For 9 crystals that contain copper, shear modulus, longitudinal speed of sound, transverse speed of sound and mean nearest-neighbour distance were calculated with PET-OMAD-S in UPET 0.3.1, and the table gives the results.

```
crystal        structure  shear modulus (GPa)  longitudinal speed of sound (km/s)  transverse speed of sound (km/s)  mean nearest-neighbour distance (Å)
TiCuRuW             P4mm                 75.5                               5.162                               2.5                                2.581
YIn2Cu3O6           C2/m                 31.3                               5.351                               2.3                                1.915
CuPt3         Cu3Au type                 74.1                               4.194                               2.0                                2.715
CuPt              P4/mmm                 62.5                               4.166                               2.0                                2.630
LiCu              P4/mmm                 15.5                               4.048                               1.8                                2.517
ZnCuAgSnTe4         Ama2                 14.3                               3.287                               1.5                                2.602
CuAu3Sb4            P2/m                 20.3                               3.337                               1.4                                2.735
CuBr         zinc blende                 10.2                               3.525                               1.4                                2.419
CuAg3I4            P-43m                  7.2                               2.808                               1.1                                2.667
```

Of all entries, TiCuRuW has the highest shear modulus (75.5 GPa) and CuAg3I4 the lowest (7.2 GPa). Crystals with a higher transverse speed of sound mostly have a higher shear modulus as well. An exception is YIn2Cu3O6. Its transverse speed of sound, 2.3 km/s, is higher than that of CuPt3, 2.0 km/s, but its shear modulus, 31.3 GPa, is lower than the 74.1 GPa of CuPt3.